## Computed density and volume per atom for a set of crystals of space group P2/m

The density and volume per atom in this table belong to 10 crystals of space group P2/m and result from calculations with HSE06 in the unnamed plane-wave code. Unlike the other columns, the mean atomic mass comes from the chemical formula, not from a calculation.

```
crystal    density (g/cm³)  volume per atom (Å³)  mean atomic mass (u)
MgZnC2N4             3.252                10.834                    21
AlGaCu2O4            5.703                10.475                    36
AlInCu2O4            5.859                11.793                    42
VMoC                 7.716                11.399                    53
W18O49               7.770                13.056                    61
NbMoAs4              7.870                17.179                    81
TaMoAs4              9.287                17.182                    96
CaCuAuSn2            7.727                23.125                   108
TaNb2In             10.365                19.288                   120
Ta2Pd5Ir5           17.439                14.720                   155
```

The volume per atom ranges from 10.475 Å³ for AlGaCu2O4 up to 23.125 Å³ for CaCuAuSn2. Sort the table by mean atomic mass, and the volume per atom mostly increases along with it. Ta2Pd5Ir5 and TaMoAs4 go against the tendency. The mean atomic mass of Ta2Pd5Ir5 is higher (155 u, compared with 96 u), and still its volume per atom is smaller: 14.720 Å³ compared with 17.182 Å³.